The following values of the surface energy, minimum direct gap, ionisation energy and electron affinity refer to 14 films that contain calcium and were obtained from PBEsol calculations performed with VASP 6.6.1.

| crystal | crystal structure | film | surface energy (J/m²) | minimum direct gap (eV) | ionisation energy (eV) | electron affinity (eV) |
|---|---|---|---|---|---|---|
| CaPbH4(100) | Pmn2_1 | 7.2 Å | 0.4 | 1.3 | 4.21 | 3.238 |
| CaPbF4(010) | P2_1/m | 5.6 Å | 0.5 | 4.7 | 6.33 | 1.735 |
| SrCaCd4Sb4(010) | C2/m | 7.0 Å | 0.6 | 0.4 | 4.10 | 3.725 |
| SrCaF4(11-20) | R-3m | 5.9 Å | 0.6 | 5.4 | 6.35 | 0.958 |
| CaPbTe2(11-20) | R-3m | 6.8 Å | 0.6 | 0.4 | 4.17 | 3.747 |
| BaCa2As2(100) | Cmc2_1 | 4.6 Å | 0.6 | 0.8 | 3.18 | 2.388 |
| CaH2(010) | Pnma | 3.5 Å | 0.7 | 3.4 | 5.07 | 1.870 |
| CaZrS3(010) | Pnma | 7.4 Å | 0.7 | 1.4 | 5.48 | 4.113 |
| SrCaH4(010) | Pmc2_1 | 13.9 Å | 0.7 | 2.8 | 3.87 | 1.100 |
| CaAgSb(010) | Pnma | 6.8 Å | 0.8 | 0.4 | 4.20 | 3.822 |
| SrCaO4(100) | I422 | 12.1 Å | 1.0 | 2.5 | 3.75 | 1.371 |
| SrCaTi2O6(100) | I-42m | 10.8 Å | 1.0 | 2.6 | 6.32 | 3.733 |
| CaAl2O4(010) | P2_1/m | 9.4 Å | 1.0 | 4.1 | 5.47 | 1.404 |
| SrCa4O5(010) | C2/m | 5.1 Å | 1.6 | 1.5 | 3.24 | 1.741 |

For most pairs of crystals in the table, the one with the larger electron affinity has the smaller minimum direct gap. The tendency does not hold for CaZrS3(010) and SrCaCd4Sb4(010). With an electron affinity of 4.113 eV, CaZrS3(010) exceeds SrCaCd4Sb4(010) (3.725 eV) in this respect, but its minimum direct gap of 1.4 eV is larger than that of SrCaCd4Sb4(010), which is 0.4 eV. CaPbTe2(11-20) and SrCaTi2O6(100) have nearly the same electron affinity, 3.747 eV and 3.733 eV, yet differ clearly in minimum direct gap, with 0.4 eV against 2.6 eV. The largest electron affinity in the table belongs to CaZrS3(010) (4.113 eV), the smallest to SrCaF4(11-20) (0.958 eV).